Summary of volume per atom, maximum zone-centre phonon frequency without LO shift and density for crystals of four elements

For 10 crystals of four elements we calculated the volume per atom, maximum zone-centre phonon frequency without LO shift and density with PET-OMat-S, running UPET 0.3.1, and the results are summarised below.

| crystal | structure | volume per atom (Å³) | max. phonon at Γ, no LO shift (cm⁻¹) | density (g/cm³) |
|---|---|---|---|---|
| Ca2CoWO6 | Fm-3m | 12.37 | 877.26 | 5.62 |
| TaNb4C2N3 | P-6m2 | 11.34 | 667.17 | 9.05 |
| Ti2TaNbAl12 | Pmmm | 15.91 | 350.72 | 4.52 |
| MnHgPI | P3m1 | 26.24 | 267.35 | 6.54 |
| Cu3PSe2S2 | C2 | 19.16 | 410.53 | 4.81 |
| Al2Ga3In3As8 | P3m1 | 25.88 | 348.10 | 4.84 |
| Al3Sb3As5P | P3m1 | 28.95 | 361.96 | 4.07 |
| LiFe2AgO4 | P2/m | 12.32 | 638.15 | 4.89 |
| Ti2Fe4SnC | R-3m | 12.20 | 512.56 | 7.66 |
| Sr2ScVO6 | P4/mmm | 12.84 | 733.37 | 4.75 |

The volume per atom generally runs against the maximum zone-centre phonon frequency without LO shift: where one is higher, the other is usually smaller. Compare Sr2ScVO6 and Ti2Fe4SnC: 733.37 cm⁻¹ against 512.56 cm⁻¹ for the maximum zone-centre phonon frequency without LO shift, but 12.84 Å³ against 12.20 Å³ for the volume per atom, so the volume per atom of Sr2ScVO6 is larger despite its higher maximum zone-centre phonon frequency without LO shift. The highest maximum zone-centre phonon frequency without LO shift belongs to Ca2CoWO6 (877.26 cm⁻¹), the lowest maximum zone-centre phonon frequency without LO shift to MnHgPI (267.35 cm⁻¹). Ti2TaNbAl12 and Al2Ga3In3As8 have nearly the same maximum zone-centre phonon frequency without LO shift (350.72 cm⁻¹ and 348.10 cm⁻¹) but clearly different volumes per atom (15.91 Å³ and 25.88 Å³). The mean maximum zone-centre phonon frequency without LO shift is 749.59 cm⁻¹ for the 3 crystals that contain oxygen and 416.91 cm⁻¹ for the others.